This table contains 10 crystals of space group R-3m together with their Fermi velocity and basal-plane Drude plasma energy. None of the values were taken from elsewhere, since I calculated all of them with PBEsol in GPAW.

```
crystal  mean Fermi velocity (×10⁵ m/s)  basal-plane Drude plasma energy (eV)
PdIrO2                              3.1                                 3.514
ZrMoGe2                             3.1                                 3.877
PdRhO2                              5.0                                 3.914
Ti2C                                3.0                                 3.967
TiNbSi2                             3.6                                 4.003
TiVC2                               4.1                                 4.664
TaVC2                               4.9                                 5.601
PdRuO2                              3.3                                 5.669
Hf2CN                               9.1                                 6.918
GaInAs2                             8.0                                 7.445
```

In general I found that a higher Fermi velocity goes together with a higher basal-plane Drude plasma energy, but not in every case. I noticed at least one case that does not fit. With 5.0 ×10⁵ m/s, the Fermi velocity of PdRhO2 is higher than the 3.3 ×10⁵ m/s of PdRuO2, but the basal-plane Drude plasma energy of PdRhO2 is lower, at 3.914 eV against 5.669 eV. I found the highest basal-plane Drude plasma energy for GaInAs2, at 7.445 eV, while the lowest belongs to PdIrO2, at 3.514 eV.